The band gap and volume per atom shown for the following 11 crystals of three elements were obtained by calculation, with HSE06 as the method and VASP 6.6.1 as the code.

| crystal | structure | band gap (eV) | volume per atom (Å³) |
|---|---|---|---|
| CdSiO3 | R-3 | 4.15 | 10.371 |
| Be4S3O | P-43m | 3.52 | 12.116 |
| ZrSnO4 | Pmm2 | 3.92 | 12.449 |
| LaTaO4 | Cmc2_1 | 4.97 | 13.681 |
| Nb6AlPb | Pm-3 | 0.00 | 17.985 |
| RhSbSe | P2_13 | 1.24 | 19.613 |
| Ga3As2P | I-4m2 | 1.75 | 22.015 |
| Sn2PbS3 | P-3m1 | 0.00 | 25.179 |
| Al2GaSb3 | Imm2 | 1.41 | 29.244 |
| In2BiAs | P-4m2 | 0.00 | 33.164 |
| GePb3Te4 | R3m | 1.17 | 33.818 |

Crystals with a larger band gap tend to have a smaller volume per atom. The trend does not hold for Al2GaSb3 and Nb6AlPb. Although Al2GaSb3 has a larger band gap (1.41 eV versus 0.00 eV), its volume per atom is larger, at 29.244 Å³ compared with 17.985 Å³. The largest volume per atom in the table belongs to GePb3Te4, at 33.818 Å³, and the smallest to CdSiO3, at 10.371 Å³. On average, the volume per atom is 12.154 Å³ for the 4 crystals that contain oxygen, and 25.860 Å³ for the rest.